For 13 crystals that contain ruthenium, I computed the density and mean nearest-neighbour distance with GPAW 26.7.0 at the r2SCAN level, and the results are collected in the following table. I obtained the mean atomic mass from the formula, not from the calculations.

\begin{tabular}{lrrrr}
\hline
crystal & structure & density (g/cm³) & mean nearest-neighbour distance (Å) & mean atomic mass (u) \\
\hline
Al2RhRu & Pm & 8.050 & 2.571 & 64.49 \\
Al3NiPtRu & C2/m & 9.140 & 2.554 & 72.63 \\
Al2CoRu & Heusler & 7.156 & 2.526 & 53.49 \\
LaRu2P2 & I4/mmm & 7.507 & 2.510 & 80.60 \\
RuMoGe2 & P2\_1 & 9.612 & 2.468 & 85.57 \\
Pt2Ru2Si3Ge & Pm & 10.698 & 2.426 & 93.65 \\
Ru2Ge3 & P-4c2 & 9.166 & 2.410 & 84.01 \\
NiRuGe2 & Pmn2\_1 & 8.999 & 2.401 & 76.26 \\
Ru4BiP & P4mm & 11.177 & 2.389 & 107.37 \\
LaRu4P12 & Im-3 & 5.738 & 2.360 & 53.82 \\
RuWCN & P3m1 & 12.700 & 2.097 & 77.73 \\
HfRu5N6 & P-6m2 & 7.891 & 1.971 & 63.99 \\
Ru3WO8 & Pmmm & 8.006 & 1.948 & 51.25 \\
\hline
\end{tabular}

Among these crystals, the mean nearest-neighbour distance reaches its maximum of 2.571 Å for Al2RhRu and its minimum of 1.948 Å for Ru3WO8. No clear trend links the mean nearest-neighbour distances in the table to the mean atomic masses.

Such calculations cannot establish that all of these crystals can be made. Some of them have only been described on paper.